We calculate the volume per atom, formation energy and minimum direct gap of 17 crystals that contain indium with r2SCAN, using GPAW, and collect the results in the table below.

```
crystal	structure	volume per atom (Å³)	formation energy (eV/atom)	minimum direct gap (eV)
Al3InN4	Pm-3m	9.629	-0.78	3.998
InF3	Fm-3m	9.720	-2.28	2.325
AlInO3	R3m	10.473	-2.52	3.147
Sc5InN6	P4/mmm	11.603	-1.80	0.573
Na3InF6	Fm-3m	14.950	-2.80	5.742
InCuNF	P3m1	15.116	-0.59	0.338
Al3InP3N	Pmm2	18.480	-0.63	1.296
CuInS2	I-42d	21.272	-0.66	0.359
In4SeC2S	I-4	21.304	0.00	0.809
Ga2InP3	P3m1	22.208	-0.44	1.383
InCuSeS	Pmm2	22.883	-0.60	0.216
ZnIn2Se4	spinel	24.799	-0.72	0.880
GaIn2As3	Imm2	26.427	-0.41	0.249
In2AsP	P-4m2	26.966	-0.39	0.538
GaInTeS	Fmmm	27.518	-0.34	0.370
GaIn3Te2Se2	F222	29.672	-0.40	0.244
NaInTe2	I4/mcm	31.629	-0.74	1.172
```

Among the crystals, NaInTe2 reaches the largest volume per atom with 31.629 Å³, while Al3InN4 shows the smallest volume per atom with 9.629 Å³. The volume per atom and the formation energy tend to move together: where the volume per atom is larger, the formation energy is usually higher too. A case that does not fit is the comparison of NaInTe2 (volume per atom 31.629 Å³, formation energy -0.74 eV/atom) with In4SeC2S (volume per atom 21.304 Å³, formation energy 0.00 eV/atom), where the larger volume per atom is accompanied by a lower formation energy. Na3InF6 and Al3InN4 also depart from the tendency. Na3InF6 has the larger volume per atom of the two, at 14.950 Å³ against 9.629 Å³, yet its formation energy of -2.80 eV/atom is lower than the -0.78 eV/atom of Al3InN4. Close values of the volume per atom (14.950 Å³ for Na3InF6, 15.116 Å³ for InCuNF) do not bring close values of the formation energy, which are -2.80 eV/atom and -0.59 eV/atom. The 3 crystals that contain tellurium have a mean volume per atom of 29.606 Å³, and the others have one of 18.274 Å³. These calculations do not show whether all of these crystals can be made, and some of them exist only on paper.